The table below lists the band gap, mean nearest-neighbour distance, formation energy and density of 11 crystals of space group Cc. I calculated all values with HSE06 in VASP.

| crystal | band gap (eV) | mean nearest-neighbour distance (Å) | formation energy (eV/atom) | density (g/cm³) |
|---|---|---|---|---|
| Ba2SO | 3.68 | 2.6489 | -2.330 | 4.64 |
| CdAg2SnTe3S | 0.63 | 2.6193 | -0.335 | 5.67 |
| MgAg2SnTe3S | 0.86 | 2.6037 | -0.466 | 5.18 |
| Ga2Te3 | 1.38 | 2.6010 | -0.420 | 5.44 |
| Ga2Te2Se | 2.07 | 2.4756 | -0.515 | 5.23 |
| InCuTeS | 1.12 | 2.4524 | -0.501 | 5.44 |
| Ga2TeSeS | 2.80 | 2.3885 | -0.653 | 4.52 |
| Ga2Se3 | 2.14 | 2.3854 | -0.703 | 4.93 |
| Al2TeSeS | 3.45 | 2.3701 | -0.940 | 3.57 |
| Ga2S3 | 3.01 | 2.2454 | -0.772 | 3.54 |
| Cu2SiS3 | 2.61 | 2.1726 | -0.572 | 3.93 |

Among these crystals, the density of CdAg2SnTe3S is highest, at 5.67 g/cm³, while that of Ga2S3 is lowest, at 3.54 g/cm³. In most cases, the crystal with the higher density has the smaller band gap. One counterexample is Ba2SO compared with Ga2S3. Its density is higher (4.64 g/cm³ versus 3.54 g/cm³), while its band gap is larger (3.68 eV versus 3.01 eV).